Computed band gaps for crystals of space group Pmm2

Calculated with LDA in Quantum ESPRESSO, the band gaps of 8 crystals of space group Pmm2 are collected in the table below. Structures used here come from an earlier relaxation with PBEsol. The column of mean atomic mass needs no calculation, since it follows from the formula.

| crystal | mean atomic mass (u) | band gap (eV) |
|---|---|---|
| ZrHf2TiO8 | 52.01 | 2.29 |
| BaZrSnPbO6 | 65.05 | 3.04 |
| TiNbAl2Rh4 | 75.80 | 0.00 |
| Zn4Te3S | 84.55 | 0.80 |
| Ni3Pd2PtRu2 | 98.27 | 0.00 |
| Cd4Te3S | 108.06 | 0.29 |
| InNi3Au3Sn | 125.06 | 0.00 |
| Hg4Te3S | 152.15 | 0.00 |

Down one group of the periodic table, the series Zn4Te3S 0.80 eV, Cd4Te3S 0.29 eV, Hg4Te3S 0.00 eV shows a band gap that decreases at each step. The band gap and the mean atomic mass tend to move in opposite directions: crystals with a larger band gap mostly show a lower mean atomic mass. With a band gap of 0.29 eV, Cd4Te3S exceeds TiNbAl2Rh4 (0.00 eV) in this respect, yet the mean atomic mass of Cd4Te3S, 108.06 u, is higher than that of TiNbAl2Rh4, 75.80 u.